We report the band gap, ionisation energy and electron affinity of 9 films that contain sulfur. The values were obtained from PBEsol calculations in CP2K. Structural relaxation was carried out earlier with a separate method, r2SCAN.

| crystal | crystal structure | film | band gap (eV) | ionisation energy (eV) | electron affinity (eV) |
|---|---|---|---|---|---|
| TiSnS4(110) | Imma | 10.0 Å | 0.8 | 6.365 | 5.5 |
| ZnCd2Hg3Te3S3(010) | Cm | 13.0 Å | 0.5 | 5.218 | 4.7 |
| RuS2(001) | Pa-3 | 5.6 Å | 0.8 | 5.101 | 4.3 |
| OsS2(001) | Pa-3 | 8.4 Å | 0.6 | 4.664 | 4.1 |
| Ga4CdBi4S(010) | R3m | 8.9 Å | 0.5 | 4.326 | 3.8 |
| MgZn4S5(11-20) | R3m | 7.8 Å | 2.6 | 6.187 | 3.6 |
| Zn3SeS2(11-20) | P3m1 | 3.9 Å | 2.7 | 6.039 | 3.3 |
| CuAgS(010) | Pnma | 4.0 Å | 2.3 | 5.448 | 3.1 |
| Ba2Li2CS(11-20) | P-6m2 | 6.2 Å | 0.3 | 2.441 | 2.2 |

A higher ionisation energy generally goes with a larger band gap, although not in every case. The tendency does not hold for TiSnS4(110) and Zn3SeS2(11-20). Although TiSnS4(110) has a higher ionisation energy, 6.365 eV compared with 6.039 eV, its band gap of 0.8 eV is smaller than the 2.7 eV of Zn3SeS2(11-20). Across the table, the ionisation energy spans from 2.441 eV for Ba2Li2CS(11-20) up to 6.365 eV for TiSnS4(110).